### Table of Poisson's ratio and transverse speed of sound for crystals of space group C2/m

The table lists the Poisson's ratio and transverse speed of sound of 10 crystals of space group C2/m, calculated with EAM in LAMMPS 22 Jul 2025. The mean atomic mass is not a calculated result but follows from the chemical formula.

| crystal | mean atomic mass (u) | Poisson's ratio | transverse speed of sound (km/s) |
|---|---|---|---|
| Ni4Pd | 68.24 | 0.328 | 2.544 |
| CoNi4 | 58.74 | 0.304 | 3.012 |
| Al5Ag | 40.46 | 0.364 | 2.598 |
| CoCu | 61.24 | 0.311 | 2.618 |
| Fe3Ni2 | 56.98 | 0.361 | 2.275 |
| W6Mo | 171.28 | 0.282 | 2.930 |
| W2Mo5 | 121.06 | 0.303 | 3.230 |
| Cu6Ag | 69.88 | 0.366 | 2.132 |
| Co3Pd | 70.80 | 0.354 | 2.427 |
| WMo3 | 117.92 | 0.305 | 3.257 |

The Poisson's ratio is usually lower where the transverse speed of sound is higher. WMo3 runs against this trend: its transverse speed of sound is higher than that of W6Mo (3.257 km/s against 2.930 km/s), yet its Poisson's ratio is higher (0.305 against 0.282). Cu6Ag has the highest Poisson's ratio (0.366) and W6Mo the lowest Poisson's ratio (0.282).